**Overview of the ionisation energy, mean nearest-neighbour distance, electron affinity and minimum direct gap of films with (001) faces**

This table gives the ionisation energy, mean nearest-neighbour distance, electron affinity and minimum direct gap of 8 films with (001) faces. All values were calculated with PBE using VASP 6.6.1.

```
crystal	crystal structure	film	ionisation energy (eV)	mean nearest-neighbour distance (Å)	electron affinity (eV)	minimum direct gap (eV)
Li2CO3(001)	C2/c	11.5 Å	6.04	1.4967	1.0	5.145
Al2O3(001)	C2/m	22.0 Å	6.55	1.7892	3.7	2.802
MgSiO3(001)	Pnma	9.7 Å	6.67	1.8249	3.3	3.394
SrCuO2(001)	Cmcm	4.0 Å	4.22	1.9998	3.8	0.508
AlN(001)	rock salt	8.1 Å	4.85	2.0215	1.6	3.281
HfCdO3(001)	C2/m	21.2 Å	6.15	2.0696	3.7	2.505
ZnS2(001)	Pa-3	9.0 Å	5.15	2.2085	3.8	1.802
SrS(001)	rock salt	12.1 Å	4.56	2.9918	2.0	2.541
```

Crystals with a larger minimum direct gap tend to have a smaller electron affinity, although the trend is not without exceptions. The tendency does not hold for Al2O3(001) and SrS(001). The minimum direct gap of Al2O3(001) is larger (2.802 eV, against 2.541 eV for SrS(001)). Its electron affinity is larger (3.7 eV, against 2.0 eV). A similar minimum direct gap does not imply a similar electron affinity, as HfCdO3(001) and SrS(001) show: their minimum direct gaps are 2.505 eV and 2.541 eV, their electron affinities 3.7 eV and 2.0 eV.